**Crystals that contain sulfur compared by Young's modulus and transverse speed of sound**

I ran PET-OMat-S calculations in UPET for 10 crystals that contain sulfur, and the table collects the resulting Young's modulus and transverse speed of sound.

| crystal | structure | Young's modulus (GPa) | transverse speed of sound (km/s) |
|---|---|---|---|
| Mg3Te2S | C2/m | 81 | 2.78 |
| AlGaS3 | Cc | 53 | 2.81 |
| Zn4Hg2SeS5 | P3m1 | 60 | 2.03 |
| Cd2HgTe2S | P3m1 | 38 | 1.53 |
| MgZn4S5 | R3m | 78 | 2.91 |
| Cd6SeS5 | Cm | 46 | 1.89 |
| CuInS2 | P-4m2 | 67 | 2.34 |
| Mg2Cd3SeS4 | R3m | 48 | 2.15 |
| MgZn2Cd2S5 | R3m | 60 | 2.41 |
| NbInCS | R3m | 107 | 2.77 |

If I sort the table by Young's modulus, NbInCS comes out on top at 107 GPa and Cd2HgTe2S at the bottom at 38 GPa. Crystals with a higher transverse speed of sound mostly turn out to have a higher Young's modulus as well. The tendency does not hold for AlGaS3 compared with CuInS2. Although the transverse speed of sound of AlGaS3 is higher (2.81 km/s against 2.34 km/s), its Young's modulus, 53 GPa, is lower than the 67 GPa of CuInS2.

Keep in mind that calculations of this sort leave open whether all of these crystals can be made, and some exist only on paper.